### Table of density, mean nearest-neighbour distance and band gap for crystals that contain selenium

This table covers 8 crystals that contain selenium. Their density, mean nearest-neighbour distance and band gap were calculated with PBEsol+U using the unnamed code. Only the formula is needed for the mean atomic mass, which is therefore not a result of the calculations.

| crystal | structure | mean atomic mass (u) | density (g/cm³) | mean nearest-neighbour distance (Å) | band gap (eV) |
|---|---|---|---|---|---|
| MgZnSe2 | P3m1 | 62 | 4.2 | 2.48 | 1.6 |
| ZnCdSe2 | R3m | 84 | 5.5 | 2.49 | 0.7 |
| Zn2TeSe | P3m1 | 84 | 5.5 | 2.50 | 0.5 |
| MnSe | rock salt | 67 | 5.5 | 2.73 | 1.4 |
| Hg2TeSe | P3m1 | 152 | 8.0 | 2.70 | 0.0 |
| Zr2HfTiSe8 | P-4m2 | 87 | 6.4 | 2.66 | 0.2 |
| Mg3Zn2CdSe6 | P31m | 66 | 4.3 | 2.50 | 1.6 |
| Pb2TeSe | P3m1 | 155 | 6.7 | 3.00 | 0.8 |

A mean band gap of 0.4 eV holds for the 3 crystals that contain tellurium. For the remaining crystals it is 1.1 eV. The band gap and the density mostly move in opposite directions in this table. Compared with Zn2TeSe, Pb2TeSe has a larger band gap, 0.8 eV against 0.5 eV. Even so, its density of 6.7 g/cm³ is higher than that of Zn2TeSe, 5.5 g/cm³.